### A look at mean nearest-neighbour distance, formation energy, maximum zone-centre phonon frequency without LO shift and minimum optical phonon frequency in crystals of four elements

Here are 15 crystals of four elements, with their mean nearest-neighbour distance, formation energy, maximum zone-centre phonon frequency without LO shift and minimum optical phonon frequency as calculated with PW91 using SIESTA.

| crystal | structure | mean nearest-neighbour distance (Å) | formation energy (eV/atom) | max. phonon at Γ, no LO shift (cm⁻¹) | min. optical phonon at Γ (cm⁻¹) |
|---|---|---|---|---|---|
| RbLaCuO3 | Imm2 | 2.1420 | −1.903 | 504 | −105.54 |
| Li2TaNbO6 | R-3 | 2.0026 | −2.739 | 874 | −98.51 |
| CdHgTeS | P3m1 | 2.6520 | −0.361 | 249 | 21.83 |
| Cd4PTe2Br | Pmm2 | 2.6570 | −0.388 | 319 | 23.17 |
| GaIn2Sb2P | P3m1 | 2.6641 | −0.149 | 287 | 35.56 |
| AlIn2Sb2P | P3m1 | 2.6625 | −0.168 | 314 | 38.31 |
| AlIn2SbP2 | I-4m2 | 2.5649 | −0.263 | 368 | 44.97 |
| Ba2SrHf3O9 | P4/mmm | 2.2561 | −3.530 | 758 | 46.70 |
| BaZr2PbO6 | Pmm2 | 2.2049 | −3.101 | 703 | 49.56 |
| KHfPBr2 | P-6m2 | 2.7420 | −1.333 | 310 | 54.00 |
| Y4AlPd4Bi | P4/m | 2.8535 | −0.910 | 194 | 57.00 |
| BaZr2SnO6 | Pmm2 | 2.1803 | −3.073 | 691 | 59.03 |
| BaCaTi2O6 | P4mm | 2.0450 | −3.359 | 751 | 78.21 |
| Ba2LaTi3O8 | P4/mmm | 2.1499 | −3.195 | 534 | 78.45 |
| CaLiAlF6 | P312 | 1.9102 | −3.730 | 556 | 121.55 |

- Li2TaNbO6 tops the list for maximum zone-centre phonon frequency without LO shift with 874 cm⁻¹, while Y4AlPd4Bi comes last with 194 cm⁻¹.
- As a rule, the mean nearest-neighbour distance falls as the maximum zone-centre phonon frequency without LO shift rises in this table.
- The tendency has exceptions, among them Ba2SrHf3O9 and RbLaCuO3. Although the maximum zone-centre phonon frequency without LO shift of Ba2SrHf3O9 is higher, at 758 cm⁻¹ against 504 cm⁻¹, its mean nearest-neighbour distance is larger: 2.2561 Å against 2.1420 Å.
- Also at odds with the tendency are AlIn2Sb2P and CdHgTeS. Of the two, AlIn2Sb2P has the higher maximum zone-centre phonon frequency without LO shift, at 314 cm⁻¹ against 249 cm⁻¹ for CdHgTeS, and yet its mean nearest-neighbour distance of 2.6625 Å is larger than the 2.6520 Å of CdHgTeS.
- Split the table in two. The 7 crystals that contain oxygen average 688 cm⁻¹ in maximum zone-centre phonon frequency without LO shift, the remainder 325 cm⁻¹.

Where a frequency in this table carries a minus sign, it stands for an imaginary frequency. That is the signal that this arrangement of atoms is not a stable one.